Here the maximum atomic spin moment and gap between filled and empty levels of 6 cobalt-doped crystals are shown. Each value was calculated in VASP 6.6.1, with HSE06 as the method. A different method, PBEsol, had been used to relax the crystal structures before these calculations were made.

```
crystal  crystal structure                      defect  max. spin moment of an atom (μB)  gap between filled and empty levels (eV)
BaNiO3              P6_3mc  Co-doped, cell of 30 atoms                             0.967                                     2.503
MgNi4O8               R-3m  Co-doped, cell of 26 atoms                             1.707                                     0.000
CsCuO                 Cmcm  Co-doped, cell of 36 atoms                             1.916                                     2.081
LiNbO3                C2/m  Co-doped, cell of 30 atoms                             2.216                                     1.308
Mg2C          antifluorite  Co-doped, cell of 48 atoms                             2.440                                     1.229
CaF2              fluorite  Co-doped, cell of 24 atoms                             2.815                                     6.191
```

The maximum atomic spin moment does not follow the gap between filled and empty levels in any clear way for the crystals listed here. Of all crystals in the table, Co-doped CaF2 has the largest gap between filled and empty levels, 6.191 eV, while Co-doped MgNi4O8 has the smallest gap between filled and empty levels, 0.000 eV.